For 7 crystals of 5 elements we tabulate the band gap and longitudinal speed of sound. These are computed results, obtained with PBEsol using the unnamed code.

| crystal | structure | band gap (eV) | longitudinal speed of sound (km/s) |
|---|---|---|---|
| Cs2LiGaH4F2 | C2/m | 2.3 | 3.15 |
| AlAgSiTe2Se2 | C2 | 1.5 | 3.46 |
| SrAl3Ge3Pb2H3 | R3 | 0.0 | 3.47 |
| Co2Cu2AgAuSn2 | Pmmm | 0.0 | 4.45 |
| Cd2SiGeAs3P | P1 | 0.4 | 4.63 |
| Mg2Zn2SiGeS8 | C2/m | 0.0 | 5.75 |
| Ba2CaNb4PbO12 | I4/mmm | 0.0 | 6.46 |

Of the crystals listed, Ba2CaNb4PbO12 has the highest longitudinal speed of sound (6.46 km/s) and Cs2LiGaH4F2 the lowest (3.15 km/s). The band gap and the longitudinal speed of sound tend to move in opposite directions: a larger band gap mostly goes with a lower longitudinal speed of sound. One case running against this is Cd2SiGeAs3P, whose band gap (0.4 eV) exceeds that of SrAl3Ge3Pb2H3 (0.0 eV) while its longitudinal speed of sound (4.63 km/s) is higher than that of SrAl3Ge3Pb2H3 (3.47 km/s).

Measured band gaps are usually larger than those obtained with PBEsol. Bear in mind that such calculations say nothing about whether each of these crystals can be made. Some are known only on paper.